Volume per atom, density and formation energy of crystals that contain germanium

The table lists the volume per atom, density and formation energy of 14 crystals that contain germanium, calculated with PBE in GPAW 26.7.0.

\begin{tabular}{lrrrr}
\hline
crystal & structure & volume per atom (Å³) & density (g/cm³) & formation energy (eV/atom) \\
\hline
Ti2CdGeO6 & R3 & 12.5 & 5.00 & -2.2110 \\
MoGeO4 & Cmmm & 10.6 & 6.08 & -1.6715 \\
SiGe & zinc blende & 22.1 & 3.78 & 0.0322 \\
Li2AlGaGe2 & F-43m & 18.4 & 3.85 & -0.2701 \\
GePb3O8 & Immm & 13.4 & 8.51 & -0.9667 \\
TaGe2 & P6\_222 & 16.4 & 11.01 & -0.2315 \\
GeO2 & P4\_2/mnm & 9.8 & 5.93 & -1.5987 \\
Si3Ge5Sn2 & R3m & 25.1 & 4.54 & 0.0876 \\
Ge2Sn2Te3Se & P4/mmm & 28.8 & 6.09 & -0.1759 \\
SiGe6Pb & Amm2 & 25.6 & 5.44 & 0.1318 \\
CsRbGeF6 & F-43m & 20.2 & 3.69 & -2.7569 \\
Si3Ge & P2\_1/m & 21.2 & 3.07 & 0.0278 \\
Mg4SiGeO8 & P3m1 & 11.1 & 3.47 & -2.4819 \\
Ru4SiGe & P-6 & 14.1 & 9.89 & -0.1228 \\
\hline
\end{tabular}

Crystals with a higher formation energy tend to have a larger volume per atom as well. The trend does not hold everywhere. Compared with CsRbGeF6, GePb3O8 has a higher formation energy (-0.9667 eV/atom against -2.7569 eV/atom), but its volume per atom is smaller (13.4 Å³ against 20.2 Å³).